### Values of maximum gap near the Fermi level and maximum atomic spin moment for point defects in crystals that contain lithium

The table lists maximum gap near the Fermi level and maximum atomic spin moment for 8 point defects in crystals that contain lithium. All values were calculated with LDA in SIESTA. The structures used here come from an earlier relaxation with PBEsol.

| crystal | crystal structure | defect | max. gap near the Fermi level (eV) | max. spin moment of an atom (μB) |
|---|---|---|---|---|
| BaLiP | P-62m | C-doped, cell of 27 atoms | 0.90 | 0.6 |
| Li3TaO4 | C2/c | P-doped, cell of 32 atoms | 1.56 | 0.6 |
| Li8TiO6 | P6_3cm | F interstitial, cell of 31 atoms | 2.81 | 0.5 |
| Li2S | antifluorite | H interstitial, cell of 49 atoms | 1.69 | 0.4 |
| Li3N | P6/mmm | Li vacancy (2-fold site), cell of 31 atoms | 1.15 | 0.4 |
| LiNbO3 | R3c | Li vacancy, cell of 39 atoms | 3.13 | 0.1 |
| LiH | R-3m | H vacancy, −2.4% biaxial strain in the (111) plane, cell of 53 atoms | 1.69 | 0.1 |
| LiF | rock salt | Li vacancy, cell of 53 atoms | 8.88 | 0.1 |

The table shows a tendency. As the maximum atomic spin moment grows, the maximum gap near the Fermi level mostly falls. One exception is the F interstitial in Li8TiO6. Its maximum atomic spin moment of 0.5 μB exceeds the 0.4 μB of the H interstitial in Li2S. Its maximum gap near the Fermi level, 2.81 eV, is nevertheless larger than the 1.69 eV of the H interstitial in Li2S. At 8.88 eV, the Li vacancy in LiF has the largest maximum gap near the Fermi level in the table. At the other end stands C-doped BaLiP, with 0.90 eV.